The table lists the volumes per atom of 16 crystals that contain tin, calculated with PET-OMAD-S in UPET. The mean atomic mass listed in the table follows from the formula of each crystal rather than from the computed results.

| crystal | structure | mean atomic mass (u) | volume per atom (Å³) |
|---|---|---|---|
| GeSnO4 | P-4m2 | 42.6 | 10.65 |
| Si3Sn2C3 | P3m1 | 44.7 | 16.93 |
| ZrHf2Si2SnO12 | C2 | 45.3 | 20.20 |
| Si5Ge5SnC | Cm | 52.9 | 20.08 |
| HfSnO4 | Cmmm | 60.2 | 12.30 |
| Si3Ge4Sn2C | R3m | 62.4 | 21.53 |
| Mg2ZnSn2 | P2/c | 70.3 | 23.16 |
| Sn4Se3S5 | Cm | 72.7 | 24.06 |
| GeSn | C2/m | 95.7 | 22.53 |
| AlSn3 | P4/mmm | 95.8 | 23.87 |
| Y2InPdSn4 | P4/mmm | 109.2 | 22.85 |
| Pd3Sn | P-6m2 | 109.5 | 16.58 |
| SnPb3Se2S2 | Cmmm | 120.3 | 26.58 |
| CdSnTe2 | R-3m | 121.6 | 28.76 |
| Ca2Sn3Pb3 | P-4m2 | 132.2 | 27.32 |
| SnPbTeSe | P2/m | 133.1 | 29.78 |

A tendency is seen for the volume per atom to be larger where the mean atomic mass is higher. One deviation is found for Pd3Sn and Mg2ZnSn2. The mean atomic mass is 109.5 u for Pd3Sn and 70.3 u for Mg2ZnSn2, while the volume per atom is 16.58 Å³ and 23.16 Å³, so the volume per atom of Pd3Sn is smaller despite its higher mean atomic mass. When the table is divided into the 3 crystals that contain oxygen and the rest, mean values of the volume per atom of 14.38 Å³ and 23.39 Å³ are found. The largest volume per atom in the table is found for SnPbTeSe (29.78 Å³), the smallest for GeSnO4 (10.65 Å³).